# Films that contain cadmium compared by work function and maximum atomic spin moment

We calculated the work function and maximum atomic spin moment of 15 films that contain cadmium with PBEsol, using VASP 6.6.1, and list them in the table.

\begin{tabular}{lrrrr}
\hline
crystal & crystal structure & film & work function (eV) & max. spin moment of an atom (μB) \\
\hline
GdCd(110) & CsCl type & 5.3 Å & 3.418 & 6.9 \\
EuCd2Sb2(10-11) & – & 7 Å, Eu at the surface & 3.806 & 6.6 \\
SmCd(110) & CsCl type & 5.4 Å & 3.015 & 5.6 \\
Mn3Cd2Te5(110) & – & 10 Å, Cd at the surface & 3.933 & 3.9 \\
Mn3Cd2S5(001) & – & 12 Å, Cd at the surface & 3.132 & 3.9 \\
CrCdTe2(010) & R3m & 6.7 Å & 4.572 & 3.7 \\
Cd3Fe2O5(001) & – & 12 Å, Fe at the surface & 4.118 & 3.6 \\
CrCdSe2(11-20) & R3m & 8.3 Å & 4.838 & 3.6 \\
MnAlCdCu(110) & P4mm & 8.0 Å & 4.446 & 3.3 \\
MnCdCoSi(110) & P4mm & 5.8 Å & 4.528 & 3.2 \\
La2MnGa3Cd3(111) & – & 10 Å, Cd at the surface & 3.907 & 3.1 \\
Mn2CdSi(110) & P4/mmm & 5.8 Å & 4.412 & 2.9 \\
Ti2In4Cd(100) & – & 10 Å, Cd at the surface & 3.997 & 0.9 \\
Cd3Ni2O5(110) & – & 9 Å, Ni at the surface & 5.173 & 0.7 \\
CdCu2O3(001) & – & 7 Å, Cu at the surface & 5.878 & 0.3 \\
\hline
\end{tabular}

Among these crystals, CdCu2O3(001) has the smallest maximum atomic spin moment, 0.3 μB, and GdCd(110) the largest, 6.9 μB. The work function and the maximum atomic spin moment largely run against each other: a larger work function usually comes with a smaller maximum atomic spin moment. CrCdSe2(11-20) and Ti2In4Cd(100) provide a counterexample. The work function of CrCdSe2(11-20) is larger (4.838 eV against 3.997 eV), but the maximum atomic spin moment of CrCdSe2(11-20) is larger (3.6 μB against 0.9 μB). The 3 crystals that contain oxygen have a mean maximum atomic spin moment of 1.5 μB, against 4.0 μB for the others. Although the work function of Mn3Cd2Te5(110) (3.933 eV) is close to that of Ti2In4Cd(100) (3.997 eV), their maximum atomic spin moments differ clearly: 3.9 μB against 0.9 μB.